**The formation energy and volume per atom of crystals of three elements from calculation**

Below are the formation energy and volume per atom of 7 crystals of three elements. They were calculated, not measured. The method was PET-MAD-S 1.6+D3(BJ), and the program was UPET 0.3.1. The column of mean atomic mass was not calculated. It is derived from each formula.

\begin{tabular}{lrrr}
\hline
crystal & formation energy (eV/atom) & volume per atom (Å³) & mean atomic mass (u) \\
\hline
W2TeSe3 (P-3m1) & -0.47 & 21.84 & 122.0 \\
BaSiN2 (R3m) & -0.46 & 15.30 & 48.4 \\
Sb2Te2Se (R3m) & -0.18 & 30.67 & 115.5 \\
KYF4 (R-3m) & -4.06 & 15.66 & 34.0 \\
Cs2SiF6 (Fm-3m) & -3.48 & 19.07 & 45.3 \\
W2MoS6 (Cm) & -1.03 & 17.83 & 72.9 \\
CdHgI4 (P-4m2) & -0.76 & 40.31 & 136.8 \\
\hline
\end{tabular}

No crystal in the table exceeds the volume per atom of CdHgI4, which is 40.31 Å³. None falls below that of BaSiN2, which is 15.30 Å³. Crystals with a higher mean atomic mass mostly have a larger volume per atom as well. W2TeSe3 does not fit this pattern when set beside Sb2Te2Se. Its mean atomic mass is higher, 122.0 u against 115.5 u. Its volume per atom is smaller, 21.84 Å³ against 30.67 Å³.